# Calculated density and band gap of crystals that contain zinc

Listed below are 12 crystals that contain zinc together with their density and band gap, as calculated with vdW-DF-cx using SIESTA 5.4.2.

```
crystal             density (g/cm³)  band gap (eV)
ZnPbTe2 (R-3m)                7.647          0.000
ZnCd2Te3 (P-3m1)              7.078          0.000
ZnGeO2 (Cmc2_1)               6.049          1.195
ZnCd3Te2Se2 (Amm2)            5.734          0.544
ZnTe (zinc blende)            5.483          1.230
MgZn5O6 (Cm)                  5.153          1.256
MgZn3O4 (Amm2)                4.909          1.287
Mg2Zn3CdO6 (Cm)               4.897          1.197
Mg4ZnCdAs4 (Pm)               4.503          0.492
ZnGeO3 (Amm2)                 4.335          1.475
Mg3ZnO4 (Pm-3m)               4.322          2.268
ZnCl2 (P4_2/nmc)              3.076          3.866
```

Of all entries, ZnPbTe2 shows the highest density and ZnCl2 the lowest, with values of 7.647 g/cm³ and 3.076 g/cm³. In general, a higher density goes with a smaller band gap, although the trend is not strict. The trend does not hold for ZnTe and Mg4ZnCdAs4. Although the density of ZnTe is higher, at 5.483 g/cm³ compared with 4.503 g/cm³, its band gap is larger: 1.230 eV against 0.492 eV. Likewise, MgZn5O6 has a higher density than Mg2Zn3CdO6 (5.153 g/cm³ versus 4.897 g/cm³), while its band gap is larger, at 1.256 eV against 1.197 eV. A mean density of 6.486 g/cm³ is found for the 4 crystals that contain tellurium, compared with 4.655 g/cm³ for the rest.